### Comparing crystals that contain cadmium by maximum zone-centre phonon frequency without LO shift, elastic constant C44 and elastic constant C12

The following table holds results for 9 crystals that contain cadmium, namely their maximum zone-centre phonon frequency without LO shift, elastic constant C44 and elastic constant C12. These were computed with PBEsol in the unnamed code.

| crystal | max. phonon at Γ, no LO shift (cm⁻¹) | C44 (GPa) | C12 (GPa) |
|---|---|---|---|
| ZrCdO3 (R3c) | 739 | 69.5 | 157.05 |
| CdTiO3 (R3c) | 773 | 54.1 | 147.50 |
| Cd6SeS5 (P-62m) | 249 | 7.2 | 66.83 |
| Zn5CdSe2S4 (P3m1) | 337 | 23.7 | 53.36 |
| Cd4HgS5 (I-4) | 289 | 25.9 | 48.96 |
| BeCd5Se3S3 (P3m1) | 589 | 15.2 | 44.59 |
| Cd4TeSe3 (P3m1) | 191 | 12.1 | 41.68 |
| Cd2Hg2Te3Se (P3m1) | 166 | 11.2 | 36.67 |
| BaCd2Sb2 (P-3m1) | 139 | 9.1 | 26.97 |

In this table, a higher elastic constant C12 mostly goes along with a higher maximum zone-centre phonon frequency without LO shift. BeCd5Se3S3 and Cd6SeS5 are one counterexample. The elastic constant C12 of Cd6SeS5 (66.83 GPa) is higher than that of BeCd5Se3S3 (44.59 GPa), but the maximum zone-centre phonon frequency without LO shift of Cd6SeS5 (249 cm⁻¹) is lower than that of BeCd5Se3S3 (589 cm⁻¹).